Single layers: work function and density of states near the Fermi level

I ran r2SCAN+rVV10 calculations in VASP for 9 single layers, and the table collects their work function and density of states near the Fermi level. Structure relaxation was done earlier with PBE+D3(BJ), and I kept those structures here.

```
crystal	work function (eV)	DOS within 0.2 eV of the Fermi level (states/eV per atom)
TiMoS4	6.3	0.496
NbWSe4	5.5	0.526
HfTaTe2S2	4.7	0.510
YCl	4.8	1.616
CuSe	5.1	0.370
TaTe2	4.5	0.648
NbWTe4	5.1	0.575
NbWS4	6.1	0.434
VSn2S6	6.3	0.111
```

Of the entries, 3 contain tellurium. Their mean work function is 4.8 eV, while the other crystals come to 5.7 eV. I see a general tendency for a larger work function to go with a lower density of states near the Fermi level. TiMoS4 does not fit the trend. Compared with CuSe, its work function is larger (6.3 eV against 5.1 eV), while its density of states near the Fermi level is higher (0.496 states/eV per atom against 0.370 states/eV per atom).